Using VASP 6.6.1 at the rSCAN level, we have calculated the mean nearest-neighbour distance and band gap of 10 crystals that contain sulfur. The results are collected in the table below. Values of the mean atomic mass are derived from the formula rather than from the calculations. These calculations give no indication of whether each crystal can be synthesised, and some of them have so far been proposed only on paper.

| crystal | structure | mean nearest-neighbour distance (Å) | band gap (eV) | mean atomic mass (u) |
|---|---|---|---|---|
| GeBiSbS4 | I-4m2 | 2.735 | 0.000 | 75.94 |
| HgS | zinc blende | 2.571 | 0.000 | 116.33 |
| Sn2TeS | P4/mmm | 3.062 | 0.000 | 99.27 |
| CdHgSeS | P3m1 | 2.593 | 0.219 | 106.01 |
| Pb2TeS | P4/mmm | 3.138 | 0.273 | 143.51 |
| Ag6BiPS6 | R3 | 2.366 | 1.311 | 77.11 |
| AlGa2InS6 | R3 | 2.396 | 1.391 | 47.36 |
| SnS2 | Fd-3m | 2.574 | 1.529 | 60.94 |
| CdS2 | Pa-3 | 2.284 | 1.582 | 58.84 |
| TiSO5 | Pnma | 1.551 | 2.564 | 22.85 |

In broad terms, the mean atomic mass tends to be lower where the band gap is larger. One exception is Pb2TeS relative to GeBiSbS4. The band gap is 0.273 eV for Pb2TeS and 0.000 eV for GeBiSbS4, but the mean atomic mass of Pb2TeS, 143.51 u, is higher than the 75.94 u of GeBiSbS4.